## Volume per atom and formation energy across crystals that contain magnesium

I ran SevenNet-l3i5 calculations in SevenNet on 9 crystals that contain magnesium, and the table below collects their volume per atom and formation energy.

```
crystal      structure  volume per atom (Å³)  formation energy (eV/atom)
MgCdTe2             Cm                  35.5                      -0.673
MgZn2S3          I-4m2                  21.2                      -1.013
Mg2PCl            P3m1                  21.5                      -1.082
MgScAu2        Heusler                  18.9                      -0.757
Y4MgScRh2         R-3m                  23.4                      -0.313
Mg2GeSnO6           Pm                  11.7                      -1.913
Mg3Zn2CdTe6         Pm                  33.2                      -0.669
LuMgScO4          I4mm                  11.5                      -2.946
Ba2MgTeO6        Fm-3m                  14.0                      -2.272
```

On the whole, the volume per atom follows the formation energy: a higher formation energy mostly comes with a larger volume per atom. MgScAu2 and Mg2PCl do not fit the tendency. With -0.757 eV/atom against -1.082 eV/atom, MgScAu2 has the higher formation energy, while its volume per atom of 18.9 Å³ is smaller than the 21.5 Å³ of Mg2PCl.

The tendency also fails for Y4MgScRh2 and MgCdTe2. I get -0.313 eV/atom and -0.673 eV/atom for the formation energy, so Y4MgScRh2 has the higher formation energy, but I get 23.4 Å³ and 35.5 Å³ for the volume per atom, so its volume per atom is smaller. The highest formation energy in the table belongs to Y4MgScRh2, at -0.313 eV/atom, and the lowest to LuMgScO4, at -2.946 eV/atom. For the 3 entries that contain oxygen, the mean formation energy comes to -2.377 eV/atom. For the others it is -0.751 eV/atom.